# Values of density, volume per atom and formation energy for a set of crystals of space group P2_1/m

This table summarises the density, volume per atom and formation energy of 11 crystals of space group P2_1/m. The values are not measured but were calculated with PBE in VASP 6.6.1. The mean atomic mass is not a calculated result. It follows directly from the formula.

\begin{tabular}{lrrrr}
\hline
crystal & density (g/cm³) & volume per atom (Å³) & formation energy (eV/atom) & mean atomic mass (u) \\
\hline
NbNi6Mo & 9.260 & 12.13 & -0.21 & 68 \\
Li2TaNbGe2O10 & 4.879 & 12.61 & -2.30 & 37 \\
CoNi2PtSi4 & 7.776 & 12.91 & -0.56 & 60 \\
HfTiCo2Si2 & 8.056 & 13.76 & -0.83 & 67 \\
MoSiGe & 7.182 & 15.16 & -0.31 & 66 \\
ZrTiSi2 & 4.935 & 16.43 & -0.83 & 49 \\
NbW & 13.561 & 16.94 & -0.05 & 138 \\
In2NiPd & 9.309 & 17.60 & -0.28 & 99 \\
SnPb2S3 & 6.560 & 26.55 & -0.49 & 105 \\
Sb2Te2Se & 5.820 & 32.96 & -0.16 & 116 \\
Sn3Te2 & 6.090 & 33.34 & -0.08 & 122 \\
\hline
\end{tabular}

Start with the extremes. Sn3Te2 has the largest volume per atom in the table, at 33.34 Å³. NbNi6Mo has the smallest, at 12.13 Å³. The mean atomic mass and the volume per atom tend to rise together in this table. A crystal with a higher mean atomic mass will most often have a larger volume per atom. A few may break the pattern. The trend does not hold for every pair. Compare NbNi6Mo with ZrTiSi2. The mean atomic mass of NbNi6Mo is 68 u, that of ZrTiSi2 is 49 u. But the volume per atom of NbNi6Mo is smaller, at 12.13 Å³ against 16.43 Å³. A further case is NbW versus SnPb2S3. NbW has the higher mean atomic mass, 138 u compared with 105 u. Even so, its volume per atom is smaller. It comes to 16.94 Å³, while SnPb2S3 has 26.55 Å³. The mean volume per atom is 13.89 Å³ for the 3 crystals that contain niobium. It is 21.09 Å³ for the others in the table.